Below you'll find the formation energy and band gap of 15 crystals of space group P4mm that contain oxygen. Everything was calculated in Quantum ESPRESSO at the LDA level.

```
crystal       formation energy (eV/atom)  band gap (eV)
MgZn2CdO4                        −1.7952            0.3
Ba2HfTiO6                        −3.6431            2.5
Cr2Cu6BrClO8                     −1.1470            0.0
ZrSnPb2O6                        −2.2519            2.3
AgBiO2                           −0.7546            0.0
Sr2HfTiO6                        −3.6454            2.6
TiSnPb2O6                        −2.1775            2.4
ZrTiSn2O6                        −2.6749            0.9
CsLaO2                           −2.5307            1.3
MoTeO6                           −1.4432            0.0
Ba2TiSnO6                        −3.0505            2.7
Sr2TiSnO6                        −3.0610            3.1
Sr2ZrTiO6                        −3.5818            2.0
Cr2Au6BrClO8                     −0.6594            0.0
SrTiO3                           −3.5792            1.9
```

The 8 crystals that contain titanium have a mean band gap of 2.3 eV, the rest 0.6 eV. Crystals with a larger band gap mostly have a lower formation energy. It doesn't hold for TiSnPb2O6 compared with ZrTiSn2O6. Its band gap is larger (2.4 eV against 0.9 eV), yet its formation energy, at −2.1775 eV/atom, is higher than that of ZrTiSn2O6, at −2.6749 eV/atom.

Band gaps calculated with LDA are usually smaller than measured ones.